The table lists the mean nearest-neighbour distance and band gap of 10 crystals of space group P-3m1, as calculated at the SCAN level with VASP. The mean atomic mass is not a result of the calculations but follows directly from the chemical formula.

| crystal | mean nearest-neighbour distance (Å) | band gap (eV) | mean atomic mass (u) |
|---|---|---|---|
| SrSi2Pb2 | 2.916 | 0.000 | 111.64 |
| Hf3CN2 | 2.246 | 0.000 | 95.92 |
| Ga3Ag2 | 2.629 | 0.000 | 84.98 |
| Cs2PtF6 | 2.207 | 3.348 | 63.88 |
| Rb2PtF6 | 2.162 | 3.305 | 53.33 |
| Zr3CN2 | 2.294 | 0.000 | 52.28 |
| K2PtF6 | 2.127 | 3.225 | 43.03 |
| Al3Cu2 | 2.438 | 0.000 | 41.61 |
| Na2PtF6 | 2.062 | 2.951 | 39.45 |
| Sr2Li2Mg2O5 | 2.197 | 3.595 | 28.88 |

In the series Na2PtF6 2.951 eV, K2PtF6 3.225 eV, Rb2PtF6 3.305 eV, Cs2PtF6 3.348 eV, where a single element is replaced by the next element down its group, the band gap rises at each step. Where the band gap is larger, the mean nearest-neighbour distance is mostly smaller. A departure from this tendency is seen for Cs2PtF6 and Na2PtF6. Although the band gap of Cs2PtF6 (3.348 eV) is larger than that of Na2PtF6 (2.951 eV), its mean nearest-neighbour distance is larger, at 2.207 Å against 2.062 Å.